Calculated band gap and effective electron mass for crystals of space group C2

Calculations with TPSS in VASP give the band gap and effective electron mass shown here. The set holds 7 crystals of space group C2. Before these calculations, the crystal structures had been relaxed with another method, r2SCAN. The formula fixes the mean atomic mass. It is not an output of the calculations.

```
crystal,band gap (eV),mean atomic mass (u),electron mass (mₑ)
Al2In3Sb5,0.5,100.7,0.04
Al2Ga3Sb5,0.7,87.2,0.05
Sn4Se7S,1.5,88.3,0.27
Al2B3Sb5,0.7,69.5,0.30
Si4Se7S,2.7,58.1,0.51
Zr4Se7S,1.8,79.1,0.98
Ge4Se7S,1.9,72.9,1.17
```

Look at band gap and effective electron mass side by side. A larger band gap usually comes with a larger effective electron mass. Not every crystal fits. Sn4Se7S has a larger band gap than Al2B3Sb5 (1.5 eV against 0.7 eV), but a smaller effective electron mass (0.27 mₑ against 0.30 mₑ). Replace one element by the next one down its group: Si4Se7S 0.51 mₑ, Ge4Se7S 1.17 mₑ, Sn4Se7S 0.27 mₑ. The effective electron mass follows no single direction.